I've put the band gaps of 12 crystals of three elements into the table below. The figures come from LDA calculations run in ABINIT 10.8.3. I should mention that the crystal structures were relaxed beforehand with PBE+D3(BJ), not with the method used here. The mean atomic mass follows from the formula alone and needs no calculation of this kind.

```
crystal  structure  mean atomic mass (u)  band gap (eV)
PdSO           R3m                  51.5          0.538
WMo2S6          Cm                  63.1          0.759
SnSeS         P3m1                  76.6          0.564
Ti2CO2       I-4m2                  27.9          0.788
Al2PN        P-6m2                  24.7          0.000
ScBP2        P-3m1                  29.4          0.000
GeSeS         P3m1                  61.2          0.000
Zn2NCl        P3m1                  45.1          0.000
ZnSnO2        P4mm                  54.0          1.432
WMoO4           Cm                  57.3          0.774
SiSeS         P3m1                  46.4          0.485
AlB3N4        Imm2                  14.4          2.256
```

The mean atomic mass does not follow the band gap in any clear way in this set.